# Calculated mean nearest-neighbour distance, work function and surface energy of films that contain phosphorus

Listed here are 10 films that contain phosphorus together with their mean nearest-neighbour distance, work function and surface energy, as calculated in Quantum ESPRESSO 7.5 at the PBE level.

| crystal | crystal structure | film | mean nearest-neighbour distance (Å) | work function (eV) | surface energy (J/m²) |
|---|---|---|---|---|---|
| Cs2ZrAsP(010) | Immm | 5.3 Å | 2.93 | 2.9 | 0.2 |
| HfP(001) | rock salt | 15.7 Å | 2.56 | 3.7 | 0.7 |
| LuScP2(110) | P4/mmm | 10.9 Å | 2.66 | 4.2 | 0.7 |
| AlP(0001) | R-3m | 13.2 Å | 2.36 | 4.4 | 1.4 |
| B3PN2(010) | Cm | 8.0 Å | 1.48 | 5.7 | 1.5 |
| Ti2PN(11-20) | R-3m | 9.5 Å | 2.18 | 4.0 | 1.6 |
| VCoP2(11-20) | P6_3/mmc | 8.2 Å | 2.22 | 5.0 | 1.9 |
| NbP(110) | I4_1md | 5.9 Å | 2.47 | 3.8 | 2.2 |
| HfMoP(10-10) | P-62m | 12.0 Å | 2.56 | 3.9 | 2.2 |
| Ta2AsP(010) | Imm2 | 5.1 Å | 2.50 | 4.5 | 2.6 |

Where the work function is larger, the mean nearest-neighbour distance is usually smaller, although the relation is not strict. Compare LuScP2(110) and NbP(110): the work function is larger for LuScP2(110) (4.2 eV as opposed to 3.8 eV), yet the mean nearest-neighbour distance of LuScP2(110) is larger, at 2.66 Å against 2.47 Å. The work function is largest for B3PN2(010), at 5.7 eV, and smallest for Cs2ZrAsP(010), at 2.9 eV.